Computed formation energy, mean nearest-neighbour distance and density for crystals that contain carbon

The table holds 12 crystals that contain carbon. It lists their formation energy, mean nearest-neighbour distance and density. CP2K was used to compute these with PBE. Unlike the other values, the mean atomic mass is not computed. It comes from the formula alone.

| crystal | structure | mean atomic mass (u) | formation energy (eV/atom) | mean nearest-neighbour distance (Å) | density (g/cm³) |
|---|---|---|---|---|---|
| HfTaNbC3 | I4mm | 81.40 | -0.81 | 2.241 | 11.651 |
| Ta5VC2N4 | Cm | 86.31 | -0.98 | 2.052 | 12.598 |
| Ge3C | P2/m | 57.48 | 0.55 | 2.042 | 5.150 |
| Hf3NbC4 | R-3m | 84.55 | -0.98 | 2.283 | 11.675 |
| Si3GeSn3Pb2C3 | Cm | 80.29 | 0.62 | 2.192 | 5.978 |
| AlMo4P2C | P-3m1 | 60.59 | -0.26 | 2.352 | 7.082 |
| Hf5CN4 | R-3m | 96.05 | -1.71 | 2.263 | 13.559 |
| HfTaC2 | P-3m1 | 95.87 | -0.47 | 2.299 | 12.826 |
| Sc2GaC2 | I4/mmm | 36.73 | -0.43 | 2.052 | 4.399 |
| Na2PtC2 | P-3m1 | 53.02 | -0.08 | 1.997 | 4.580 |
| Mo4BP2C | P-3m1 | 58.57 | -0.32 | 2.270 | 7.541 |
| Si3Ge3SnC | R3m | 54.11 | 0.33 | 2.209 | 4.431 |

The density ranges from 4.399 g/cm³ to 13.559 g/cm³. The low end is Sc2GaC2. The high end is Hf5CN4. Crystals with a higher density mostly have a higher mean atomic mass as well. This is a tendency, not a strict rule. Compare Mo4BP2C with Si3GeSn3Pb2C3. The density is higher for Mo4BP2C, at 7.541 g/cm³ against 5.978 g/cm³. The mean atomic mass of Mo4BP2C, 58.57 u, is nevertheless lower than that of Si3GeSn3Pb2C3, 80.29 u. Density is mean atomic mass over volume per atom. The atoms of Si3GeSn3Pb2C3 are heavier than those of Mo4BP2C. But they take up more room, 22.3 Å³ against 12.9 Å³. The larger volume wins. Hence Si3GeSn3Pb2C3 is the less dense crystal. The mean density is 12.428 g/cm³ for the 4 crystals that contain hafnium. It is 6.470 g/cm³ for the others.